Computed Fermi velocity, density and lattice parameter a of selected crystals of the CsCl type that contain gold

For 6 crystals of the CsCl type that contain gold, the Fermi velocity, density and lattice parameter a were calculated with WC using SIESTA 5.4.2, and the results are given below.

```
crystal  mean Fermi velocity (×10⁵ m/s)  density (g/cm³)  a (Å)
ZnAu                             14.981            14.09   3.14
MgAu                             13.282            10.52   3.27
MnAu                              7.033            13.05   3.18
AuPt                              4.290            20.03   3.19
TiAu                              2.749            12.11   3.23
NiAu                              2.265            15.37   3.02
```

Among these crystals, the density is highest for AuPt (20.03 g/cm³) and lowest for MgAu (10.52 g/cm³). As a tendency, the density decreases as the lattice parameter a increases, so crystals with a larger lattice parameter a mostly show a lower density. AuPt and ZnAu break the pattern. The lattice parameter a is 3.19 Å for AuPt and 3.14 Å for ZnAu, yet the density of AuPt, 20.03 g/cm³, is higher than the 14.09 g/cm³ of ZnAu. A similar lattice parameter a does not mean a similar density here: MnAu and AuPt have 3.18 Å and 3.19 Å, but 13.05 g/cm³ and 20.03 g/cm³.